Crystals of two elements and their calculated elastic constant C12, band gap and density of states near the Fermi level

For 16 crystals of two elements, the table gives the elastic constant C12, band gap and density of states near the Fermi level as obtained from r2SCAN+rVV10 calculations carried out with the unnamed plane-wave code.

```
crystal    structure  C12 (GPa)  band gap (eV)  DOS within 0.2 eV of the Fermi level (states/eV per atom)
LaPd5         P6/mmm        120            0.0                                                        0.8
HfN        rock salt        116            0.0                                                        0.3
TaIr3     Cu3Au type        242            0.0                                                        0.3
HfIr3     Cu3Au type        234            0.0                                                        0.6
InGe     zinc blende         50            0.0                                                        0.6
Mg3Al     Cu3Au type         34            0.0                                                        0.4
CaPd5         P6/mmm         94            0.0                                                        0.8
Mg3Sc     Cu3Au type         46            0.0                                                        0.8
Co3W      Cu3Au type        228            0.0                                                        0.3
Ge3Pb          P-4m2         26            0.0                                                        0.1
Ge3Sn          P-4m2         22            0.0                                                        0.0
PtGe     zinc blende        120            0.0                                                        0.4
NbIr3     Cu3Au type        232            0.0                                                        0.3
LuMg3     Cu3Au type         44            0.0                                                        0.7
TaSe2       P6_3/mmc         56            0.0                                                        0.8
TiAl          P4/mmm         64            0.0                                                        0.8
```

No clear trend links the density of states near the Fermi level to the elastic constant C12 among the entries listed. The highest elastic constant C12 in the table belongs to TaIr3 (242 GPa), the lowest to Ge3Sn (22 GPa).